Calculated gap between filled and empty levels and maximum atomic spin moment for phosphorus-doped crystals that contain oxygen

We calculated gap between filled and empty levels and maximum atomic spin moment for 7 phosphorus-doped crystals that contain oxygen. The method was LDA and the program was SIESTA. The results are collected in the table below. Before these calculations, each structure had been relaxed with HSE06.

| crystal | crystal structure | defect | gap between filled and empty levels (eV) | max. spin moment of an atom (μB) |
|---|---|---|---|---|
| MgAl2O4 | Cmcm | P-doped, cell of 70 atoms | 0.7 | 0.532 |
| MgGeO3 | R-3 | P-doped, cell of 40 atoms | 0.6 | 0.581 |
| CaSnO3 | R-3 | P-doped, cell of 40 atoms | 0.5 | 0.615 |
| SrZrO3 | Pnma | P-doped, cell of 40 atoms | 0.3 | 0.644 |
| Ba2In2O5 | Ima2 | P-doped, cell of 36 atoms | 0.2 | 0.600 |
| Zr3GeO8 | I-42m | P-doped, cell of 24 atoms | 0.1 | 0.568 |
| Ca2Ta2O7 | Fd-3m | P-doped, cell of 44 atoms | 0.0 | 0.508 |

The largest maximum atomic spin moment in this set belongs to P-doped SrZrO3, and the smallest maximum atomic spin moment belongs to P-doped Ca2Ta2O7. Their values are 0.644 μB and 0.508 μB. The maximum atomic spin moment and the gap between filled and empty levels show no clear relation in this table.